This section turns to 6 crystals of space group I4/mmm, whose Fermi velocity, density of states near the Fermi level, mean nearest-neighbour distance and density were computed with LDA as implemented in Quantum ESPRESSO 7.5 and are listed in the table that follows.

| crystal | mean Fermi velocity (×10⁵ m/s) | DOS within 0.2 eV of the Fermi level (states/eV per atom) | mean nearest-neighbour distance (Å) | density (g/cm³) |
|---|---|---|---|---|
| Hf2Cd | 3.716 | 0.69 | 3.0026 | 12.9 |
| Ti2Cd | 2.907 | 0.68 | 2.7699 | 6.8 |
| TaAu2 | 3.914 | 0.68 | 2.7888 | 19.2 |
| NiSi2 | 6.409 | 0.52 | 2.2795 | 5.2 |
| NbNi3 | 4.184 | 0.40 | 2.5144 | 9.7 |
| ScCu2 | 5.091 | 0.37 | 2.6017 | 6.8 |

Within this set, TaAu2 has the highest density, at 19.2 g/cm³, whereas NiSi2 has the lowest density, at 5.2 g/cm³. The density and the mean nearest-neighbour distance broadly move together in this set, so that crystals with a higher density mostly show a larger mean nearest-neighbour distance as well. An exception can be seen in NbNi3 compared with Ti2Cd, since NbNi3 has a higher density (9.7 g/cm³ as opposed to 6.8 g/cm³) but a smaller mean nearest-neighbour distance (2.5144 Å as opposed to 2.7699 Å).